## Crystals that contain silicon: volume per atom and density of states near the Fermi level

For 13 crystals that contain silicon, we collect here the volume per atom and density of states near the Fermi level as obtained from PBEsol calculations carried out in VASP.

```
crystal,volume per atom (Å³),DOS within 0.2 eV of the Fermi level (states/eV per atom)
Ga2CuSiN4 (P-6m2),10.3,0.17
RuWSi2 (Heusler),13.1,0.83
CoNiPdSi6 (P3m1),13.7,0.21
LuFe2Si2 (I4/mmm),14.0,0.91
ZrCo2Si6 (P-3m1),14.4,0.30
NbWSi2Ge2 (Cm),14.6,0.27
TaVSi2As2 (P4mm),14.9,0.26
Si3Ge3C2 (P3m1),15.1,0.28
Nb2SiS (P6_3/mmc),15.8,0.45
SiGe2 (P6_3/mmc),17.1,0.43
LaPd2Si2 (I4/mmm),17.8,0.52
Si6PbC (P1),18.6,0.20
YMg3Si2 (P6/mmm),20.2,0.45
```

For these crystals, the density of states near the Fermi level and the volume per atom appear to vary independently of one another. In terms of density of states near the Fermi level, the table spans from Ga2CuSiN4, at 0.17 states/eV per atom, up to LuFe2Si2, at 0.91 states/eV per atom.